Crystals of three elements: volume per atom, density and band gap

The values in this table are calculated volume per atom, density and band gap for 17 crystals of three elements, obtained with rSCAN as implemented in GPAW. The column of mean atomic mass is derived from the formula alone and involves no calculation.

```
crystal                    volume per atom (Å³)  mean atomic mass (u)  density (g/cm³)  band gap (eV)
CuRh2Sn (Heusler)                          14.7                  97.0           10.970            0.0
VWGe4 (Pmc2_1)                             15.4                  87.6            9.461            0.0
YNiBi (half-Heusler)                       22.3                 118.9            8.845            0.3
BaPbO3 (cubic perovskite)                  15.7                  78.5            8.292            0.0
CuBSe2 (I-42d)                             16.9                  58.1            5.705            1.7
In4As3P (P-43m)                            27.6                  89.4            5.375            0.3
LiZnSb (half-Heusler)                      21.3                  64.7            5.045            1.2
LiGaGe (P6_3mc)                            17.2                  49.8            4.800            0.0
GaSbAs2 (R3m)                              29.9                  85.3            4.745            0.0
AgPO3 (R3m)                                13.8                  37.4            4.503            1.7
Mg2CuGe (F-43m)                            17.1                  46.2            4.498            0.0
Sc6Ga2O (Fm-3m)                            18.5                  47.2            4.231            0.0
CuBS2 (I-42d)                              14.1                  34.6            4.089            2.0
ScBN2 (R3m)                                 9.9                  20.9            3.510            2.9
GaAlP2 (P-4m2)                             20.5                  39.7            3.210            1.9
KNa2Sb (Heusler)                           28.8                  51.7            2.986            1.3
RbK3F4 (Pm-3m)                             19.5                  34.8            2.961            6.5
```

CuRh2Sn has the highest density, 10.970 g/cm³, while RbK3F4 has the lowest, 2.961 g/cm³. The density and the mean atomic mass tend to rise together: a higher density usually goes with a higher mean atomic mass. The tendency does not hold for AgPO3 and KNa2Sb. Although the density of AgPO3, 4.503 g/cm³, is higher than that of KNa2Sb, 2.986 g/cm³, its mean atomic mass of 37.4 u is lower than the 51.7 u of KNa2Sb. Although its atoms are heavier, KNa2Sb is less dense than AgPO3. The reason is the volume per atom: 28.8 Å³ for KNa2Sb against 13.8 Å³ for AgPO3. Density is mean atomic mass over volume per atom, and here the volume outweighs the mass.